For 15 crystals that contain scandium, the band gap and formation energy were computed at the PBEsol level with CP2K 2026.2. The values are given in the table. Values of the mean atomic mass were taken from the formula of each crystal rather than from the calculations.

| crystal | band gap (eV) | formation energy (eV/atom) | mean atomic mass (u) |
|---|---|---|---|
| NaScTi2O6 (Fm-3m) | 1.14 | −2.7688 | 26 |
| Sc2ZnO4 (spinel) | 2.95 | −3.0065 | 31 |
| ScGaN2 (Pmc2_1) | 2.42 | −1.1788 | 36 |
| ScNbPb4 (I422) | 0.00 | 0.0536 | 161 |
| Sr2Sc2As2C (P-6m2) | 0.00 | −0.4320 | 61 |
| ScAlPd2 (Heusler) | 0.00 | −0.9643 | 71 |
| YSc4N5 (I4/m) | 0.00 | −2.0371 | 34 |
| ScAlN2 (P-6m2) | 1.68 | −1.5492 | 25 |
| Ca2ScNbO6 (P4/mmm) | 1.42 | −3.0575 | 31 |
| La2ScRuO6 (P4/mmm) | 0.00 | −2.7260 | 52 |
| ScTaP2 (P3m1) | 0.00 | −1.1720 | 72 |
| LuScTi2O7 (C2/m) | 3.64 | −3.3737 | 39 |
| ScBN2 (P-6m2) | 0.00 | −0.2735 | 21 |
| YScTa2O8 (P2) | 4.20 | −3.3649 | 52 |
| ScInO3 (R32) | 2.80 | −2.5747 | 42 |

Across the table, the band gap mostly decreased where the formation energy increased. The tendency did not hold for ScGaN2 compared with La2ScRuO6: with a higher formation energy (−1.1788 eV/atom against −2.7260 eV/atom), ScGaN2 had a larger band gap, 2.42 eV against 0.00 eV.

The band gap of ScGaN2 (2.42 eV) and that of ScTaP2 (0.00 eV) differed clearly, although their formation energy was nearly the same, at −1.1788 eV/atom and −1.1720 eV/atom. The extremes of the formation energy were 0.0536 eV/atom for ScNbPb4 and −3.3737 eV/atom for LuScTi2O7. As is common for PBEsol, the calculated band gaps were expected to fall below measured values.